**Formation energy and longitudinal speed of sound for a set of crystals that contain selenium**

This table gives the formation energy and longitudinal speed of sound of 18 crystals that contain selenium, as obtained from SevenNet-l3i5+D3(BJ) calculations carried out in SevenNet.

```
crystal         structure  formation energy (eV/atom)  longitudinal speed of sound (km/s)
Mg7Se2S5            I-4m2                      −1.420                                 5.6
Ba2Hf7Se16            R-3                      −1.372                                 3.6
Mg7ZnTeSeS6            Cm                      −1.275                                 5.2
Li2Ga2SeS3             C2                      −1.075                                 4.6
HfTiSe4                Pc                      −1.075                                 3.9
LiGaSeS        I2_12_12_1                      −1.018                                 4.2
Mg3ZnCd2Se3S3        P31m                      −1.014                                 4.4
HfTi3Se8               P1                      −1.013                                 4.1
LiGaSe2             I-42d                      −0.909                                 3.7
Mg3Cd3Se5S           P3m1                      −0.906                                 4.0
Mg2Zn6TeSeS6           Cm                      −0.875                                 4.8
MgHgSe2            P6_3mc                      −0.666                                 3.3
MgHgTeSe              R3m                      −0.520                                 3.1
In2Cu2Se3S             C2                      −0.424                                 4.0
InCdAgSe3              Cc                      −0.416                                 3.4
InCdAgSe3              Cm                      −0.414                                 3.4
ZnHgSe2            P6_3mc                      −0.380                                 3.3
CdAg2GeSe4          I-42m                      −0.243                                 3.4
```

The longitudinal speed of sound is highest for Mg7Se2S5 (5.6 km/s) and lowest for MgHgTeSe (3.1 km/s). In most cases, a higher longitudinal speed of sound goes together with a lower formation energy. Mg2Zn6TeSeS6 is an exception to this trend: its longitudinal speed of sound is higher than that of Ba2Hf7Se16 (4.8 km/s against 3.6 km/s), yet its formation energy is higher (−0.875 eV/atom against −1.372 eV/atom). The 8 crystals that contain sulfur have a mean longitudinal speed of sound of 4.6 km/s, compared with 3.5 km/s for the remaining crystals.